For 17 crystals of space group C2/m, we calculated the formation energy and mean nearest-neighbour distance. The calculations used LDA and were carried out in VASP.

| crystal | formation energy (eV/atom) | mean nearest-neighbour distance (Å) |
|---|---|---|
| TaNb5N6 | -1.427 | 2.201 |
| Li3Ni2SbO6 | -1.747 | 2.023 |
| Li2CuO2 | -1.518 | 1.865 |
| LiTaO3 | -2.983 | 1.977 |
| Hf3SnSe8 | -0.936 | 2.603 |
| Na6ZnSb2 | -0.267 | 2.946 |
| Si5Sn | 0.092 | 2.370 |
| NbAl6Co | -0.277 | 2.608 |
| NbVGa6 | -0.296 | 2.592 |
| Al3InO6 | -2.960 | 1.824 |
| Sc2Si2O7 | -3.569 | 1.705 |
| SiGePb2O8 | -1.760 | 1.865 |
| ZrHf3Se8 | -1.210 | 2.600 |
| BiAs6 | 0.101 | 2.702 |
| La2AlGaSe6 | -1.219 | 2.560 |
| Ge3Pb | 0.194 | 2.520 |
| Ni2Pt2W | -0.257 | 2.567 |

- The formation energy is highest for Ge3Pb (0.194 eV/atom) and lowest for Sc2Si2O7 (-3.569 eV/atom).
- Look down the table, and a pattern appears. A higher formation energy generally goes with a larger mean nearest-neighbour distance.
- Compare Si5Sn with Hf3SnSe8. The formation energy is 0.092 eV/atom for Si5Sn and -0.936 eV/atom for Hf3SnSe8. The mean nearest-neighbour distance is 2.370 Å for Si5Sn and 2.603 Å for Hf3SnSe8. So Si5Sn has the higher formation energy but the smaller mean nearest-neighbour distance.
- The mean formation energy comes to -2.423 eV/atom for the 6 crystals that contain oxygen. It comes to -0.500 eV/atom for all the others.